We start from 7 crystals of space group P-42m that contain sulfur. For each of them the table gives the Young's modulus, lattice parameter a and Poisson's ratio, calculated at the PBEsol level with GPAW.

\begin{tabular}{lrrr}
\hline
crystal & Young's modulus (GPa) & a (Å) & Poisson's ratio \\
\hline
Cd4TeSe2S & 42.28 & 6.11 & 0.3640 \\
Li2VCuS4 & 22.26 & 5.94 & 0.2983 \\
LiVCu2S4 & 35.12 & 5.32 & 0.2940 \\
ZnIn2S4 & 58.48 & 5.52 & 0.2754 \\
Cd4Te2SeS & 40.96 & 6.22 & 0.3602 \\
Hg4TeSe2S & 36.73 & 6.19 & 0.3786 \\
Ga5CuS8 & 73.57 & 5.19 & 0.2509 \\
\hline
\end{tabular}

The lattice parameter a ranges from 5.19 Å for Ga5CuS8 to 6.22 Å for Cd4Te2SeS. Compare the lattice parameter a with the Poisson's ratio: where one is larger, the other is usually higher too. A counterexample is found in ZnIn2S4 and LiVCu2S4: 5.52 Å against 5.32 Å in lattice parameter a, so ZnIn2S4 has the larger lattice parameter a, but 0.2754 against 0.2940 in Poisson's ratio, so its Poisson's ratio is lower. The 3 crystals that contain selenium have a mean lattice parameter a of 6.17 Å, the others one of 5.49 Å. Whether all of these crystals can be made is not something these calculations can show, and some of them exist only on paper.